The table lists the transverse speed of sound, Poisson's ratio and minimum optical phonon frequency of 8 crystals that contain magnesium, calculated with SevenNet-l3i5 in SevenNet.

| crystal | structure | transverse speed of sound (km/s) | Poisson's ratio | min. optical phonon at Γ (cm⁻¹) |
|---|---|---|---|---|
| MgGa3Ni4 | R-3m | 1.54 | 0.437 | 64.52 |
| Mg3PbTe2Se2 | Pm | 1.16 | 0.411 | 15.25 |
| MgZnSe2 | Cmmm | 1.75 | 0.380 | 24.70 |
| MgSiAs2 | Pna2_1 | 2.38 | 0.348 | 55.23 |
| MgZnCd2Te4 | P3m1 | 1.58 | 0.342 | 24.29 |
| Mg2ZrTiO6 | P4/mmm | 4.28 | 0.323 | -306.98 |
| Mg2ZnCdS4 | P4/mmm | 2.96 | 0.300 | -82.35 |
| MgGeO3 | Pnma | 4.58 | 0.261 | -60.94 |

The minimum optical phonon frequency mostly rises with the Poisson's ratio: a higher Poisson's ratio tends to come with a higher minimum optical phonon frequency. The trend fails for Mg3PbTe2Se2 against MgSiAs2. With the higher Poisson's ratio (0.411 against 0.348), Mg3PbTe2Se2 has the lower minimum optical phonon frequency (15.25 cm⁻¹ against 55.23 cm⁻¹). Mg2ZrTiO6 is another exception: its Poisson's ratio is higher than that of MgGeO3 (0.323 against 0.261), yet its minimum optical phonon frequency of -306.98 cm⁻¹ is lower than the -60.94 cm⁻¹ of MgGeO3. The minimum optical phonon frequency is highest for MgGa3Ni4, at 64.52 cm⁻¹, and lowest for Mg2ZrTiO6, at -306.98 cm⁻¹. Imaginary phonon frequencies appear in the table with a negative sign. Where they occur, the structure is not stable in this form.